### The Poisson's ratio, longitudinal speed of sound and bulk modulus of crystals that contain zirconium

The table lists 10 crystals that contain zirconium with their Poisson's ratio, longitudinal speed of sound and bulk modulus. All values were calculated with PET-OMat-S in UPET 0.3.1.

\begin{tabular}{lrrr}
\hline
crystal & Poisson's ratio & longitudinal speed of sound (km/s) & bulk modulus (GPa) \\
\hline
Sc2ZrHf5N2 (Amm2) & 0.257 & 4.45 & 109.5 \\
ScZrHf2N (Cmcm) & 0.260 & 4.62 & 108.7 \\
ZrTiRe4 (P6\_3mc) & 0.391 & 4.80 & 251.6 \\
Zr2Rh3Mo (R-3m) & 0.340 & 5.44 & 191.2 \\
Zr3TiCo4Sb4 (P-43m) & 0.256 & 5.51 & 133.5 \\
Zr2Hf4CN5 (Cm) & 0.253 & 6.20 & 242.4 \\
ZrHf2CN2 (Pm) & 0.239 & 6.30 & 239.8 \\
ZrTa3C4 (C2/m) & 0.234 & 6.61 & 286.2 \\
Zr3V2CN4 (R-3m) & 0.264 & 7.82 & 236.6 \\
ZrV3N4 (Cmmm) & 0.278 & 8.36 & 265.7 \\
\hline
\end{tabular}

The data give no clear trend between the Poisson's ratio and the longitudinal speed of sound. The 4 crystals that contain carbon have a mean Poisson's ratio of 0.247. The others have a mean of 0.297.